This table holds calculated density and volume per atom for 9 crystals of two elements. The method was LDA, and the program was VASP. The mean atomic mass column follows directly from each formula.

```
crystal  structure  density (g/cm³)  volume per atom (Å³)  mean atomic mass (u)
PdRh          R-3m            12.70                  13.7                104.66
InSe2       P4/nmm             6.77                  22.3                 90.92
Be3Ru       I4/mmm             5.88                   9.1                 32.03
PbO      CsCl type            12.13                  15.3                111.60
BAs         P4/mmm             5.75                  12.4                 42.87
As2Se     I4_1/amd             6.13                  20.6                 76.27
CdS       wurtzite             5.03                  23.9                 72.23
Tc3Sn        P-6m2            11.17                  15.2                102.43
MgSc3        Fm-3m             2.99                  22.1                 39.79
```

Of all entries, PdRh has the highest density (12.70 g/cm³) and MgSc3 the lowest (2.99 g/cm³). Broadly, mean atomic mass rises with density. The tendency fails for Be3Ru and CdS: density 5.88 g/cm³ against 5.03 g/cm³, mean atomic mass 32.03 u against 72.23 u. The crystal with the higher density, Be3Ru, has the lower mean atomic mass. More room per atom explains why CdS is less dense than Be3Ru even with heavier atoms. Its volume per atom is 23.9 Å³, against 9.1 Å³ for Be3Ru.